The following values of the ionisation energy and minimum direct gap refer to 7 films that contain lutetium and were obtained from PBE calculations performed with CP2K. Relaxation of the crystal structures had been carried out beforehand with PBEsol.

<table>
<tr><th>crystal</th><th>crystal structure</th><th>film</th><th>ionisation energy (eV)</th><th>minimum direct gap (eV)</th></tr>
<tr><td>LuF3(10-10)</td><td>P-3m1</td><td>6.7 Å</td><td>8.9</td><td>6.8</td></tr>
<tr><td>LuTaO4(010)</td><td>P2/c</td><td>5.4 Å</td><td>7.8</td><td>4.7</td></tr>
<tr><td>LaLuO3(001)</td><td>Pnma</td><td>11.6 Å</td><td>4.8</td><td>3.1</td></tr>
<tr><td>Lu2BiP(11-20)</td><td>R-3m</td><td>4.0 Å</td><td>4.4</td><td>1.0</td></tr>
<tr><td>Lu3InN4(010)</td><td>C2/m</td><td>6.7 Å</td><td>3.7</td><td>0.7</td></tr>
<tr><td>LuScNi2Sb2(11-20)</td><td>R3m</td><td>4.3 Å</td><td>3.6</td><td>0.3</td></tr>
<tr><td>LuNiSb(110)</td><td>half-Heusler</td><td>4.4 Å</td><td>3.4</td><td>0.2</td></tr>
</table>

Of all entries, the ionisation energy is highest for LuF3(10-10) and lowest for LuNiSb(110), the values being 8.9 eV and 3.4 eV respectively. The order of the crystals by minimum direct gap coincides fully with their order by ionisation energy.